Table of maximum atomic spin moment and density for crystals of space group P3m1

For 6 crystals of space group P3m1, we worked out the maximum atomic spin moment and density. The method was rev-vdW-DF2, and the program was VASP. The table shows the values. The mean atomic mass follows from the formula alone. It is not a result of the calculations.

| crystal | mean atomic mass (u) | max. spin moment of an atom (μB) | density (g/cm³) |
|---|---|---|---|
| VGe2SbS5 | 53.1 | 1.951 | 4.35 |
| Ti2VSe4S2 | 58.5 | 1.015 | 4.85 |
| VMo3Te3Se5 | 93.0 | 0.794 | 6.97 |
| HfVPtSe6 | 99.8 | 1.361 | 7.48 |
| RuBiCl | 115.2 | 1.668 | 8.23 |
| Re2W2Te7Se | 142.7 | 0.515 | 9.55 |

Re2W2Te7Se has the highest density in the table, at 9.55 g/cm³. VGe2SbS5 has the lowest density, at 4.35 g/cm³. The order by density is exactly the same as the order by mean atomic mass.